**Calculated Young's modulus, transverse speed of sound and mean nearest-neighbour distance of crystals of space group Pmn2_1**

The table below lists the Young's modulus, transverse speed of sound and mean nearest-neighbour distance of 10 crystals of space group Pmn2_1, calculated at the PET-OMat-S level with UPET 0.3.1.

```
crystal     Young's modulus (GPa)  transverse speed of sound (km/s)  mean nearest-neighbour distance (Å)
In6FeOs                     113.0                              2.28                               2.6565
Pd2GePb                      73.8                              1.60                               2.6423
InNi2Bi                      77.5                              1.66                               2.6332
In2AsP                       71.9                              2.38                               2.6042
ZrPtSi2                     146.7                              2.47                               2.5881
ZrTiPt2Si2                  232.2                              2.96                               2.5314
ZrNiSi2                     166.1                              3.29                               2.4633
RuAsP                       256.6                              3.80                               2.3521
Ni4SiGe3                    143.8                              2.68                               2.3415
Cd3WN4                       99.3                              2.21                               2.0333
```

- The highest Young's modulus in the table is found for RuAsP, at 256.6 GPa, and the lowest for In2AsP, at 71.9 GPa.
- The Young's modulus and the transverse speed of sound tend to increase together, so that crystals whose Young's modulus is higher mostly show a higher transverse speed of sound.
- For InNi2Bi and In2AsP the tendency does not hold. With 77.5 GPa, the Young's modulus of InNi2Bi is higher than the 71.9 GPa of In2AsP, yet its transverse speed of sound, 1.66 km/s, is lower than 2.38 km/s.
- Averaged over the 3 crystals that contain indium, the Young's modulus is 87.5 GPa, compared with 159.8 GPa for the others.